## Work function and surface energy of films with (010) faces from calculation

Using VASP with PBE, the work function and surface energy were calculated for 11 films with (010) faces, and the table below presents them side by side.

```
crystal,crystal structure,film,work function (eV),surface energy (J/m²)
MoGe2(010),Pnma,3.5 Å,4.440,1.6
NbMn(010),Cmmm,9.0 Å,4.302,1.9
Ga3SbP2(010),Imm2,6.1 Å,4.677,0.7
TaNbAsP(010),Imm2,8.5 Å,4.613,2.5
GaIn2Sb2As(010),Imm2,6.7 Å,4.587,0.4
ScAl3Ga2N6(010),C2/m,4.5 Å,4.706,2.8
Hf4CN3(010),C2/m,4.8 Å,3.584,3.1
GaAlSb2(010),Cm,8.4 Å,4.410,0.4
ZrNb2(010),Fmmm,14.8 Å,4.285,1.7
FeNi(010),Cmmm,5.4 Å,4.654,2.2
AlPd2(010),Pnma,6.2 Å,4.656,1.6
```

If we separate out the 3 crystals that contain antimony, their mean surface energy is 0.5 J/m², while the others average 2.2 J/m². For this set of crystals, the surface energy and the work function vary largely independently of one another.